### Computed interlayer binding energy and band gap of sheets that contain cadmium

I ran PBE+D3(BJ) calculations in VASP 6.6.1 for 7 sheets that contain cadmium, and the table gives the resulting interlayer binding energy and band gap.

\begin{tabular}{lrrr}
\hline
crystal & form & binding energy of the two layers (J/m²) & band gap (eV) \\
\hline
Cd2PCl & turned 180°, Cd over Cl & 0.273 & 0.0 \\
Cd2AsBr & turned 180°, Cd over Br & 0.270 & 0.0 \\
CdI2 & parallel, I over Cd & 0.209 & 2.2 \\
Sc2CdSe4 & parallel, Se over Se & 0.193 & 1.3 \\
AlInCdS4 & turned 180°, S over S & 0.173 & 0.9 \\
CdCl2 & parallel, Cl over Cl & 0.120 & 3.8 \\
CdF2 & parallel, F over F & 0.105 & 3.6 \\
\hline
\end{tabular}

The highest interlayer binding energy in the table belongs to Cd2PCl (0.273 J/m²), and the lowest to CdF2 (0.105 J/m²). The band gap and the interlayer binding energy broadly move in opposite directions. Crystals with a larger band gap mostly have a lower interlayer binding energy. This does not hold for CdI2 and AlInCdS4. Although the band gap of CdI2 is larger (2.2 eV compared with 0.9 eV), its interlayer binding energy is higher (0.209 J/m² compared with 0.173 J/m²).